This table gives calculated values of the change in volume per atom and distance to the site's neighbours for 14 point defects in crystals that contain tantalum. All calculations were carried out with PET-OMAD-S in UPET.

| crystal | crystal structure | defect | change in volume (%) | mean distance to neighbours (Å) |
|---|---|---|---|---|
| TaPbS2 | P6_3/mmc | 25% O | -8.643 | 2.191 |
| TaWMoP3 | Cm | 16.7% C | -4.380 | 2.342 |
| Ta | bcc | 6.25% Mo | -0.971 | 2.783 |
| Ta3MoS6 | R3 | 8.33% W | -0.370 | 2.435 |
| Ta2O5 | Cmmm | 3.33% Se | -0.316 | 2.573 |
| Ta3Pb | Pm-3n | 16.7% Nb | 0.076 | 3.088 |
| TaNbVN3 | Amm2 | 6.67% C | 0.244 | 2.150 |
| Ta2AsP | Imm2 | 20% Si, −1% biaxial strain in the (001) plane | 0.311 | 2.557 |
| TaNb2C3 | Immm | Zr-doped, +2% biaxial strain in the (001) plane, cell of 30 atoms | 0.507 | 2.279 |
| TaNbSi4 | P2 | Hf-doped, cell of 36 atoms | 0.741 | 2.721 |
| TaInSe2S2 | P2_1/c | 12.5% As | 1.285 | 2.586 |
| TaMoN2 | Pmm2 | 25% O | 1.405 | 2.235 |
| Ta4NbC5 | R-3m | 20% B | 1.625 | 2.266 |
| Ta2GaC | P6_3/mmc | Pb-doped, cell of 32 atoms | 1.725 | 3.004 |

The largest change in volume per atom here is that of Pb-doped Ta2GaC, 1.725 %, and the smallest is found for TaPbS2 with 25% O, -8.643 %. No clear trend links the change in volume per atom to the distance to the site's neighbours in these results. For the 3 crystals that contain sulfur, the mean change in volume per atom comes to -2.576 %. For all other crystals it is 0.088 %.